Calculated maximum atomic spin moment and degree of spin polarisation near the Fermi level of crystals of three elements

The table lists 10 crystals of three elements with their maximum atomic spin moment and degree of spin polarisation near the Fermi level, calculated with PW91 in SIESTA. Relaxation of the structures had been done with PBEsol in advance.

| crystal | max. spin moment of an atom (μB) | degree of spin polarisation (%) |
|---|---|---|
| Fe5Co3Pt2 (P4/mmm) | 3.1 | 56 |
| VMnNi6 (Pmm2) | 2.9 | 0 |
| Li2VSe2 (Fmm2) | 2.9 | 100 |
| Fe2NiPt (Pmmm) | 2.7 | 49 |
| Fe2TeSe (P-6m2) | 2.1 | 39 |
| VBO3 (R-3c) | 1.9 | 100 |
| Al3Co2Ni2 (R-3m) | 1.2 | 46 |
| CsFe2As2 (I4/mmm) | 1.0 | 67 |
| TaMnC2 (Amm2) | 1.0 | 37 |
| KCo2Se2 (I4/mmm) | 0.9 | 35 |

No tendency linking the degree of spin polarisation near the Fermi level to the maximum atomic spin moment can be made out from these values. The 3 crystals that contain nickel have a mean degree of spin polarisation near the Fermi level of 32 %, the others one of 62 %.